**Density of states near the Fermi level, mean nearest-neighbour distance, surface energy and work function of films with (100) faces, calculated values**

The following table gives the density of states near the Fermi level, mean nearest-neighbour distance, surface energy and work function for 10 films with (100) faces. These values come from r2SCAN calculations carried out in the unnamed code.

| crystal | crystal structure | film | DOS within 0.2 eV of the Fermi level (states/eV per atom) | mean nearest-neighbour distance (Å) | surface energy (J/m²) | work function (eV) |
|---|---|---|---|---|---|---|
| Nb7Ru(100) | I4/mmm | 4.6 Å | 1.29 | 2.6461 | 2.390 | 4.396 |
| Ta4W(100) | I4/m | 3.6 Å | 1.26 | 2.6555 | 3.068 | 4.061 |
| TaW(100) | Cmmm | 14.4 Å | 0.90 | 2.7226 | 3.699 | 3.984 |
| Ta8Pd(100) | I4/mmm | 19.3 Å | 0.88 | 2.8000 | 3.328 | 3.912 |
| TaPd8(100) | I4/mmm | 16.5 Å | 0.80 | 2.7017 | 1.946 | 4.659 |
| Zr2N(100) | rutile | 13.4 Å | 0.67 | 2.2349 | 2.542 | 3.406 |
| Ni2Cu5(100) | C2/m | 8.2 Å | 0.61 | 2.4414 | 2.004 | 4.602 |
| TiIrO4(100) | Cmmm | 9.6 Å | 0.53 | 1.9190 | 1.592 | 5.981 |
| NbPSe(100) | Immm | 8.6 Å | 0.46 | 2.4574 | 1.236 | 4.975 |
| Ta2VC3(100) | Immm | 9.2 Å | 0.40 | 2.0835 | 3.341 | 4.014 |

Values of the work function lie between 3.406 eV, for Zr2N(100), and 5.981 eV, for TiIrO4(100). The work function mostly decreases as the surface energy increases. Ta2VC3(100) departs from this trend. Its surface energy is higher than that of Zr2N(100) (3.341 J/m² against 2.542 J/m²), yet its work function is larger (4.014 eV against 3.406 eV).